# Results for sheets that contain sulfur: minimum direct gap and mean nearest-neighbour distance

This table contains minimum direct gap and mean nearest-neighbour distance of 9 sheets that contain sulfur. The values come from optB86b-vdW calculations run in VASP.

<table>
<tr><th>crystal</th><th>form</th><th>minimum direct gap (eV)</th><th>mean nearest-neighbour distance (Å)</th></tr>
<tr><td>MoS2</td><td>single layer</td><td>1.759</td><td>2.406</td></tr>
<tr><td>WMoS4</td><td>single layer</td><td>1.776</td><td>2.409</td></tr>
<tr><td>SiSeS</td><td>2 layers</td><td>1.199</td><td>2.386</td></tr>
<tr><td>HfS2</td><td>4 layers</td><td>1.876</td><td>2.543</td></tr>
<tr><td>WS2</td><td>single layer</td><td>1.903</td><td>2.414</td></tr>
<tr><td>SnS2</td><td>3 layers</td><td>1.530</td><td>2.590</td></tr>
<tr><td>SnSeS</td><td>single layer</td><td>1.337</td><td>2.645</td></tr>
<tr><td>SnS</td><td>single layer</td><td>1.404</td><td>2.581</td></tr>
<tr><td>WTeS</td><td>single layer</td><td>1.614</td><td>2.530</td></tr>
</table>

SnSeS has the largest mean nearest-neighbour distance, at 2.645 Å. SiSeS has the smallest, at 2.386 Å. Within this set, mean nearest-neighbour distance does not follow minimum direct gap in any clear way.